Comparing minimum direct gap, ionisation energy, surface energy and electron affinity across films that contain indium

Below are 10 films that contain indium. Their minimum direct gap, ionisation energy, surface energy and electron affinity come from calculations with PBE in VASP 6.6.1.

| crystal | crystal structure | film | minimum direct gap (eV) | ionisation energy (eV) | surface energy (J/m²) | electron affinity (eV) |
|---|---|---|---|---|---|---|
| ScInS3(10-10) | P6_3/mmc | 10.8 Å | 0.975 | 5.756 | 0.41 | 4.8 |
| In2CdSe4(101) | I-42m | 15.9 Å | 0.855 | 5.754 | 0.38 | 4.9 |
| Al3InP4(11-20) | P3m1 | 9.9 Å | 1.749 | 5.527 | 0.67 | 3.9 |
| ScInO3(10-10) | P6_3/mmc | 12.0 Å | 1.650 | 5.417 | 1.05 | 4.0 |
| Al2InP2N(11-20) | P3m1 | 7.5 Å | 1.158 | 5.288 | 0.19 | 4.1 |
| GaInAs2(010) | Cm | 8.4 Å | 0.920 | 4.927 | 0.46 | 4.0 |
| GaIn3As4(11-20) | R3m | 10.8 Å | 0.632 | 4.873 | 0.43 | 4.2 |
| ScInN2(010) | Pmmn | 6.9 Å | 1.628 | 4.167 | 0.88 | 3.0 |
| Sc3In2N5(110) | I4/mmm | 6.9 Å | 0.731 | 4.107 | 0.93 | 3.5 |
| Sc2Al2InN5(110) | C2/m | 11.7 Å | 0.674 | 3.490 | 1.89 | 2.8 |

In2CdSe4(101) has the largest electron affinity in the table, at 4.9 eV. Sc2Al2InN5(110) has the smallest electron affinity, at 2.8 eV. In most cases, a larger electron affinity goes with a lower surface energy. There may be exceptions. ScInS3(10-10) does not fit the trend when compared with Al2InP2N(11-20). It has the larger electron affinity of the two (4.8 eV and 4.1 eV). However, its surface energy is higher (0.41 J/m² and 0.19 J/m²). We split the table into two groups. The 4 crystals that contain nitrogen have a mean electron affinity of 3.3 eV. The others average 4.3 eV.